We list below the density, band gap and effective electron mass of 16 crystals that contain aluminium. None of these numbers is measured: all come from r2SCAN calculations run in VASP.

```
crystal            density (g/cm³)  band gap (eV)  electron mass (mₑ)
Rb2NaAlF6 (Fm-3m)             3.95            8.2                0.49
Rb2KAlF6 (Fm-3m)              3.60            7.6                0.50
LaLu5Al2O12 (Cm)              8.12            4.6                0.41
Al2SiGeO7 (Cm)                3.86            4.5                0.46
Al3InO6 (R3)                  5.14            4.5                0.39
Na3Al2AgB2S8 (C2)             2.76            3.1                0.33
YAl4InN6 (Cm)                 4.51            2.8                0.31
Al3Ga2InN6 (Cm)               5.03            2.5                0.25
AlInAg2W4O16 (P2)             7.70            2.3                3.19
ScAlCdTe2S2 (C2)              3.98            2.0                0.88
Sc2Al3In2N7 (R3m)             5.67            1.3                0.59
InAlN2 (R3m)                  5.46            1.2                0.16
Al2InBP4 (Cm)                 3.26            0.7                0.38
Al2GaB2As5 (Imm2)             4.56            0.7                0.35
Al5Sb2P3 (R3m)                3.28            0.6                0.35
AlIn3As4 (Pm)                 5.17            0.6                0.05
```

The density is highest for LaLu5Al2O12, at 8.12 g/cm³, and lowest for Na3Al2AgB2S8, at 2.76 g/cm³. For these crystals, the effective electron mass does not rise or fall in any regular way with the density.